### Computed transverse speed of sound, elastic constant C13 and volume per atom: crystals of three elements

In this example we computed the transverse speed of sound, elastic constant C13 and volume per atom of 11 crystals of three elements. Every calculation used PET-OMAD-S+D3(BJ) and was run in UPET.

```
crystal          transverse speed of sound (km/s)  C13 (GPa)  volume per atom (Å³)
ZnHgSe2 (P3m1)                                1.6       43.9                  24.6
AlIn2As3 (P3m1)                               2.3       37.6                  25.6
Mg4CdS5 (I-4m2)                               2.4       54.8                  22.3
Al2SbAs (P-4m2)                               2.8       48.6                  25.1
Ga3In2P5 (R3m)                                2.8       44.4                  21.6
Ga2AsP (P-4m2)                                2.8       58.0                  20.7
Ga5In3N8 (P3m1)                               3.3       95.9                  12.7
Ga4InN5 (I-4m2)                               3.6      142.5                  11.9
ScGa5N6 (P3m1)                                3.7      104.2                  11.6
Si5PbC6 (P31m)                                5.4       60.7                  11.2
Si3GeO8 (R-3)                                 6.3      195.8                   7.6
```

Of all the crystals, AlIn2As3 had the largest volume per atom (25.6 Å³), while Si3GeO8 had the smallest (7.6 Å³). As a rule, a larger volume per atom went along with a lower transverse speed of sound in this table. The rule was a tendency, and it had exceptions. The trend did not hold for every pair. Al2SbAs had the larger volume per atom (25.1 Å³ against 22.3 Å³), yet its transverse speed of sound (2.8 km/s) was higher than that of Mg4CdS5 (2.4 km/s). It was also useful to average by group. For the 3 crystals that contain arsenic, the mean volume per atom came to 23.8 Å³, compared with 15.4 Å³ for the remaining crystals.